### Point defects in crystals that contain selenium: maximum shift of a host atom, defect formation energy and gap between filled and empty levels

We calculated the maximum shift of a host atom, defect formation energy and gap between filled and empty levels for 15 point defects in crystals that contain selenium using PBEsol in Quantum ESPRESSO 7.5, and the results are gathered in the table.

\begin{tabular}{lrrrrr}
\hline
crystal & crystal structure & defect & max. shift of a host atom (Å) & defect formation energy (eV) & gap between filled and empty levels (eV) \\
\hline
Cd2SeS & Cm & S interstitial, cell of 37 atoms & 1.156 & 1.14 & 0.584 \\
Zn2Cd2SeS3 & Pm & Se interstitial, cell of 33 atoms & 1.109 & 1.60 & 0.958 \\
Hg2SeS & P-4m2 & S vacancy, cell of 31 atoms & 0.759 & 1.34 & 0.320 \\
Cd4Se3S & P-43m & Se vacancy, cell of 31 atoms & 0.484 & 2.80 & 1.436 \\
Se & P3\_221 & Li interstitial, cell of 28 atoms & 0.298 & -0.52 & 0.000 \\
Pb6Te2Se3S & Pm & S-on-Pb antisite (site 2 of 6), cell of 24 atoms & 0.246 & 2.08 & 0.351 \\
Pb3TeSe2 & P2/m & Pb vacancy (site 4 of 4), cell of 23 atoms & 0.216 & 2.11 & 0.000 \\
Zn4HgSe2S3 & R3m & Hg-on-Zn antisite (site 4 of 4), cell of 30 atoms & 0.175 & 1.32 & 0.136 \\
Cd3Hg2Te3Se2 & R3m & Te-on-Se antisite (next to 4 Cd), cell of 30 atoms & 0.153 & 0.31 & 0.000 \\
Pb5Se2S3 & R-3m & Pb vacancy (site 2 of 3), cell of 29 atoms & 0.147 & 2.21 & 0.000 \\
Cd5HgTeSe5 & P3m1 & Te-on-Se antisite (site 5 of 5), cell of 36 atoms & 0.144 & 0.45 & 0.000 \\
SrTiSeO2 & P4mm & Se vacancy, cell of 29 atoms & 0.123 & 3.07 & 0.000 \\
Zn2SeS & P-4m2 & Cu interstitial, cell of 33 atoms & 0.116 & 2.76 & 0.000 \\
Ge6Te3SeS2 & P1 & Ge-on-S antisite (site 1 of 2), cell of 24 atoms & 0.104 & 1.37 & 0.000 \\
Sn2PbTe2Se & P3m1 & Pb-on-Sn antisite (next to 6 Te), cell of 24 atoms & 0.063 & -0.12 & 0.105 \\
\hline
\end{tabular}

Looking down the table, you will see that a larger maximum shift of a host atom mostly comes with a larger gap between filled and empty levels, although not in every case. The Pb-on-Sn antisite in Sn2PbTe2Se runs against this trend. Its gap between filled and empty levels is larger than that of the Li interstitial in Se (0.105 eV against 0.000 eV), yet its maximum shift of a host atom is smaller (0.063 Å against 0.298 Å). Only neutral defects are considered, and the energies assume atoms are exchanged with the pure elements.